Calculations with r2SCAN+D3(BJ) in the unnamed code were carried out for 8 crystals of space group Imm2 that contain phosphorus. The table lists the resulting lattice parameter a, density and band gap. Unlike the other columns, the mean atomic mass came directly from the composition.

```
crystal,a (Å),density (g/cm³),band gap (eV),mean atomic mass (u)
ZrHfGa2P4F2,3.8210,5.0,0.2,57.11
In5AsP3N,4.0767,5.3,0.3,75.60
Ga5AsP3N,3.7507,4.8,0.9,53.05
Al5AsP3N,3.7493,2.9,1.6,31.68
Ga5AsP4,3.8687,4.4,1.7,54.74
Al2GaAsP2,3.9025,3.4,1.8,43.43
AlGa4P5,3.8432,3.8,1.8,46.07
AlGa2P3,3.8463,3.6,1.9,43.23
```

The largest band gap in the table belonged to AlGa2P3, at 1.9 eV, and the smallest to ZrHfGa2P4F2, at 0.2 eV. A higher density mostly went together with a smaller band gap. AlGa4P5 and Al5AsP3N went against this trend. AlGa4P5 had the higher density of the two (3.8 g/cm³ against 2.9 g/cm³), yet its band gap was larger: 1.8 eV against 1.6 eV. Replacing one element by the next one down its group lowered the band gap each time (Al5AsP3N 1.6 eV, Ga5AsP3N 0.9 eV, In5AsP3N 0.3 eV). The mean band gap was 1.8 eV among the 4 crystals that contain aluminium and 0.8 eV among the rest.